### Calculated density, formation energy and volume per atom for a set of crystals of space group Pnma

For 14 crystals of space group Pnma, the density, formation energy and volume per atom given here were obtained from calculations with PET-MAD-S 1.6, performed in UPET. Unlike the other quantities, the mean atomic mass is determined by the formula alone and was not calculated.

```
crystal  density (g/cm³)  mean atomic mass (u)  formation energy (eV/atom)  volume per atom (Å³)
TlPbI3             6.306                158.46                      −0.919                 41.73
BiSI               6.264                122.65                      −0.590                 32.51
BaCl2              3.888                 69.41                      −2.972                 29.65
AgSbS              5.374                 87.23                      −0.143                 26.95
SnAs2S4            3.935                 56.68                      −0.233                 23.92
CaSi2              2.350                 32.08                      −0.317                 22.67
CuBiS2             6.337                 84.16                      −0.386                 22.05
YPt               10.697                141.99                      −1.360                 22.04
CuSbS2             4.946                 62.36                      −0.342                 20.93
PdSn               9.553                112.56                      −0.500                 19.57
AlAu              10.659                111.98                      −0.399                 17.44
Al2Ru              6.202                 51.68                      −0.719                 13.84
NaMgF3             3.123                 20.86                      −3.541                 11.09
TiB                4.579                 29.34                      −0.923                 10.64
```

Of all the entries, AgSbS shows the highest formation energy (−0.143 eV/atom), while NaMgF3 shows the lowest formation energy (−3.541 eV/atom). The volume per atom does not follow the formation energy in any recognizable way across the crystals listed. TlPbI3 and TiB have nearly the same formation energy, −0.919 eV/atom and −0.923 eV/atom, yet their volumes per atom differ clearly, at 41.73 Å³ and 10.64 Å³.